Calculated band gap, density and effective hole mass of crystals that contain sulfur

Using VASP 6.6.1 at the AM05 level, I obtained the band gap, density and effective hole mass for 13 crystals that contain sulfur, as tabulated below.

```
crystal           band gap (eV)  density (g/cm³)  hole mass (mₑ)
ScPS4 (I-4)                 1.5              2.4             1.6
SrS (rock salt)             2.4              3.7             0.5
ZnGa2S4 (I-4)               2.4              3.8             0.5
VCu3SeS3 (R3m)              1.0              4.4             0.7
AlAgS2 (P3m1)               1.8              4.6             0.8
ZrSn3S8 (R-3m)              0.6              4.1             0.9
AlGaAu2S4 (I-4)             0.4              6.2             0.2
MgPbS2 (R-3m)               0.8              5.7             0.3
Zn4TeSe2S (Pm)              0.7              5.2             0.3
BaMoS4 (I4_1/a)             1.1              3.6             1.2
HfPbSO2 (P4/mmm)            1.4              8.8             0.3
Zn3Te2S (C222)              1.1              5.3             0.2
ZnS (wurtzite)              2.2              4.2             0.5
```

A larger effective hole mass mostly goes along with a lower density in this set. An exception is found for AlAgS2 and SrS: the effective hole mass of AlAgS2 is larger (0.8 mₑ against 0.5 mₑ), yet its density is higher (4.6 g/cm³ against 3.7 g/cm³).